Here you will find 6 crystals that contain copper, each with its effective electron mass, density and mean nearest-neighbour distance. None of these values are measured. They come from r2SCAN calculations run in VASP.

| crystal | structure | electron mass (mₑ) | density (g/cm³) | mean nearest-neighbour distance (Å) |
|---|---|---|---|---|
| Cs2K3CuTeO2 | P-4m2 | 0.6 | 3.4 | 2.593 |
| Cu2S | Pn-3m | 0.2 | 4.5 | 2.126 |
| YAl2Cu3O6 | C2/m | 0.7 | 5.2 | 1.894 |
| Li2Cu2TeSe | P4mm | 0.3 | 5.5 | 2.616 |
| Rb2TiCu2S4 | P4_2/mcm | 0.9 | 3.8 | 2.558 |
| ZnCu2SiSe3S | P1 | 0.2 | 5.0 | 2.267 |

Li2Cu2TeSe has the largest mean nearest-neighbour distance in the table, at 2.616 Å. The smallest mean nearest-neighbour distance belongs to YAl2Cu3O6, at 1.894 Å. Sorting by mean nearest-neighbour distance does not put the crystals in any recognisable order of density. The mean nearest-neighbour distance is almost the same for Cs2K3CuTeO2 (2.593 Å) and Li2Cu2TeSe (2.616 Å), yet the density differs clearly, 3.4 g/cm³ against 5.5 g/cm³.